## Computed minimum direct gap and electron affinity of films with (001) faces

This table lists minimum direct gap and electron affinity for 8 films with (001) faces. All values were calculated with PBE in CP2K.

| crystal | crystal structure | film | minimum direct gap (eV) | electron affinity (eV) |
|---|---|---|---|---|
| Ge(001) | diamond | 14.4 Å, H-capped | 0.549 | 4.064 |
| Si(001) | diamond | 9.6 Å, H-capped | 1.494 | 3.643 |
| LaScO3(001) | Pnma | 5.7 Å | 3.246 | 2.030 |
| Mg2CdO3(001) | – | 7 Å, Mg at the surface | 2.023 | 3.534 |
| GeO2(001) | – | 7 Å, Ge at the surface | 0.519 | 6.495 |
| HfO2(001) | rutile | 8.0 Å | 3.388 | 1.841 |
| TiO2(001) | C2/m | 12.5 Å | 2.781 | 4.564 |
| NaLuO2(001) | I4_1/amd | 10.1 Å | 2.900 | 1.323 |

The electron affinities mostly run against the minimum direct gaps. A crystal with a larger minimum direct gap usually has a smaller electron affinity. TiO2(001) and Si(001) run against this tendency. The minimum direct gap of TiO2(001) is larger, at 2.781 eV against 1.494 eV. Yet its electron affinity is larger, at 4.564 eV against 3.643 eV.